The substitution energy and change in volume per atom of 13 point defects in crystals that contain aluminium were calculated with PET-OMAD-S in UPET, and the results are collected in the following table.

```
crystal	crystal structure	defect	substitution energy (eV)	change in volume (%)
AlSb	zinc blende	Sn-doped, cell of 32 atoms	1.033	0.340
Mg16ScAl12	I-43m	Sn-doped, cell of 29 atoms	-0.068	0.692
BaAlSiH	P3m1	Ti-doped, +0.5% biaxial strain in the (0001) plane, cell of 36 atoms	0.899	-0.101
TaAl3	Cmmm	Nb-doped, cell of 36 atoms	-0.254	0.071
Al4PN3	P3m1	Te-doped, cell of 32 atoms	2.263	1.575
Nb2AlC	P6_3/mmc	Cd-doped, cell of 32 atoms	1.054	0.941
Al2Pt	antifluorite	Hg-doped, cell of 24 atoms	1.558	1.728
Ta3Al5	P4/mmm	Zn-doped, cell of 32 atoms	0.086	-0.307
AlGa2SbAs2	Pmn2_1	Sn-doped, cell of 24 atoms	0.803	0.163
Sc2Al2InN5	R3m	Pb-doped, cell of 40 atoms	2.468	1.036
LaYAl2O6	Imm2	Sc-doped, cell of 40 atoms	-1.629	-1.803
Ti4AlGeC2	P-6m2	Si-doped, cell of 32 atoms	0.118	-0.418
Al2CuAgTe4	I-4	Bi-doped, cell of 32 atoms	1.458	0.546
```

As a rule, though not without exceptions, a higher substitution energy goes together with a larger change in volume per atom in this table. One exception is Ti-doped BaAlSiH compared with Sn-doped Mg16ScAl12. Its substitution energy of 0.899 eV exceeds the −0.068 eV of Sn-doped Mg16ScAl12, while its change in volume per atom of −0.101 % is smaller than the 0.692 % of Sn-doped Mg16ScAl12. Of all the crystals in the table, Pb-doped Sc2Al2InN5 has the highest substitution energy, 2.468 eV, and Sc-doped LaYAl2O6 the lowest, −1.629 eV. Each defect is neutral, and its energy is calculated for atoms exchanged with the pure elements.